### Computed density, maximum zone-centre phonon frequency without LO shift, band gap and volume per atom of crystals that contain oxygen

Each row holds one of 6 crystals that contain oxygen. The columns give density, maximum zone-centre phonon frequency without LO shift, band gap and volume per atom. The values come from calculations with PBE in CP2K.

```
crystal     structure  density (g/cm³)  max. phonon at Γ, no LO shift (cm⁻¹)  band gap (eV)  volume per atom (Å³)
KAgO     half-Heusler              4.7                                 226.8           0.00                19.349
VO          rock salt              6.0                                 229.7           0.00                 9.224
HfSn3O8          Cmmm              7.2                                 717.3           1.40                12.757
YInO3            P3m1              6.2                                 484.1           1.75                13.383
YZnGaO4           R3m              5.3                                 638.4           2.17                12.819
WPbO4        I4_1/amd              7.0                                 920.1           3.81                17.885
```

Crystals with a larger band gap mostly have a higher maximum zone-centre phonon frequency without LO shift as well. The rule has exceptions. The tendency fails for YInO3 and HfSn3O8. The band gap is 1.75 eV for YInO3 and 1.40 eV for HfSn3O8. The maximum zone-centre phonon frequency without LO shift is 484.1 cm⁻¹ for YInO3 and 717.3 cm⁻¹ for HfSn3O8, so that of YInO3 is lower.

Volumes from PBE tend to be slightly too large. The resulting densities are slightly too low.